Calculated gap between filled and empty levels and maximum atomic spin moment are tabulated for 14 point defects in crystals that contain oxygen. Calculations were done with HSEsol in VASP. Structures were relaxed beforehand with PBE, not with the method used here.

| crystal | crystal structure | defect | gap between filled and empty levels (eV) | max. spin moment of an atom (μB) |
|---|---|---|---|---|
| SrTi2PbO6 | Pmm2 | 16.7% N | 1.734 | 0.56 |
| MgZnO2 | P3m1 | 16.7% N, +0.8% biaxial strain in the (0001) plane | 1.031 | 0.48 |
| SiO2 | P4_12_12 | 25% Ga | 0.000 | 0.19 |
| GaInO3 | P6_3/mmc | Cd-doped, cell of 30 atoms | 0.750 | 0.24 |
| Zr3HfO8 | I-42m | Y-doped, cell of 24 atoms | 0.000 | 0.13 |
| LaCrO3 | R-3c | Ni-doped, cell of 30 atoms | 0.156 | 2.82 |
| LiCoO2 | R-3m | P-doped, cell of 28 atoms | 1.546 | 0.22 |
| LiO | P6_3/mmc | F-doped, cell of 32 atoms | 0.486 | 0.64 |
| MgZn2O3 | P3m1 | Cu-doped, cell of 36 atoms | 2.618 | 0.77 |
| GeSnO4 | Cmmm | Cr-doped, cell of 24 atoms | 1.875 | 2.09 |
| KCaCO3F | P-6m2 | K vacancy, cell of 27 atoms | 0.089 | 0.14 |
| TiO2 | C222_1 | Ti vacancy, cell of 35 atoms | 0.973 | 0.70 |
| MnCr2O4 | spinel | Cr-on-Mn antisite, cell of 28 atoms | 2.373 | 4.47 |
| LaLuSO2 | P3m1 | Sr-doped, +1.5% biaxial strain in the (0001) plane, cell of 35 atoms | 0.000 | 0.23 |

At 4.47 μB, the maximum atomic spin moment of the Cr-on-Mn antisite in MnCr2O4 is the largest in the table. The smallest is that of Y-doped Zr3HfO8, at 0.13 μB. Where the maximum atomic spin moment is larger, the gap between filled and empty levels is usually larger as well. Against this trend, the gap between filled and empty levels of Ni-doped LaCrO3 (0.156 eV) is smaller than that of SrTi2PbO6 with 16.7% N (1.734 eV), even though the maximum atomic spin moment of Ni-doped LaCrO3 (2.82 μB) is larger than that of SrTi2PbO6 with 16.7% N (0.56 μB). One more exception concerns F-doped LiO and P-doped LiCoO2. The maximum atomic spin moment is larger for F-doped LiO (0.64 μB) than for P-doped LiCoO2 (0.22 μB), while the gap between filled and empty levels of F-doped LiO (0.486 eV) is smaller than that of P-doped LiCoO2 (1.546 eV).